The table lists the density of states near the Fermi level and defect formation energy of 9 point defects in crystals that contain copper, which we calculate with r2SCAN in GPAW 26.7.0.

| crystal | crystal structure | defect | DOS within 0.4 eV of the Fermi level (states/eV per atom) | defect formation energy (eV) |
|---|---|---|---|---|
| Al6Cu3Pt | P3m1 | Al-on-Cu antisite (site 2 of 3), cell of 30 atoms | 0.25 | 1.540 |
| LiBeCuIr | F-43m | Li-on-Be antisite, cell of 32 atoms | 0.27 | 1.417 |
| Al4CuPt | R-3m | Cu interstitial, cell of 25 atoms | 0.31 | -0.189 |
| MgCuSi | P-62m | Mg-on-Si antisite (next to 3 Cu and 6 Mg), cell of 27 atoms | 0.34 | 0.932 |
| Al7Cu | C2/m | Cu-on-Al antisite (site 2 of 4), cell of 32 atoms | 0.35 | 0.050 |
| Al4CuIr | I422 | Cu-on-Ir antisite, cell of 24 atoms | 0.36 | 1.717 |
| Al3Cu3Ir2 | P3m1 | Ir vacancy (next to 4 Al and 7 Cu), cell of 31 atoms | 0.37 | 1.505 |
| TiAl4Cu | Cmmm | Ti-on-Al antisite (site 5 of 5), cell of 24 atoms | 0.46 | 0.771 |
| Ti2AlCu | Pmmm | Ti-on-Cu antisite, cell of 32 atoms | 0.90 | 0.567 |

The Cu-on-Ir antisite in Al4CuIr shows the highest defect formation energy in the table (1.717 eV), while the Cu interstitial in Al4CuPt shows the lowest (-0.189 eV). Sorting by the defect formation energy leaves the density of states near the Fermi level without any clear pattern.

All defects here carry no charge. Their energies assume that atoms are exchanged with the pure elements.